# Debye temperature, longitudinal speed of sound, elastic constant C44 and elastic constant C12 across crystals that contain titanium

We look at 9 crystals that contain titanium. Their Debye temperature, longitudinal speed of sound, elastic constant C44 and elastic constant C12 were calculated with PET-OMat-S+D3(BJ). The code was UPET.

| crystal | structure | elastic Debye temperature (K) | longitudinal speed of sound (km/s) | C44 (GPa) | C12 (GPa) |
|---|---|---|---|---|---|
| Ti2GaPt2Sb | I-42d | 298 | 4.688 | 69.56 | 123 |
| TiPtGe | half-Heusler | 286 | 4.733 | 70.75 | 141 |
| TiCoBi | half-Heusler | 328 | 4.741 | 53.88 | 77 |
| TiPtSi | half-Heusler | 373 | 5.454 | 92.16 | 136 |
| TiPdGe | half-Heusler | 356 | 5.551 | 75.17 | 130 |
| ZrTiCo2Sb2 | P-4m2 | 410 | 5.668 | 67.08 | 111 |
| Li2TiF6 | P4_2/mnm | 490 | 5.723 | 30.40 | 49 |
| Li2TiWO6 | R3 | 575 | 6.449 | 76.22 | 62 |
| TiCoAs | half-Heusler | 490 | 6.449 | 94.34 | 117 |

The highest elastic constant C12 in the table belongs to TiPtGe. The lowest belongs to Li2TiF6. Elastic constant C12 and Debye temperature tend to move in opposite directions. Where the elastic constant C12 is higher, the Debye temperature is usually lower. Compare TiPtSi with Ti2GaPt2Sb. TiPtSi has the higher elastic constant C12: 136 GPa against 123 GPa. Its Debye temperature is higher, though: 373 K against 298 K. A further exception is TiCoAs compared with TiCoBi. TiCoAs has a higher elastic constant C12 (117 GPa vs. 77 GPa), but its Debye temperature is higher (490 K vs. 328 K).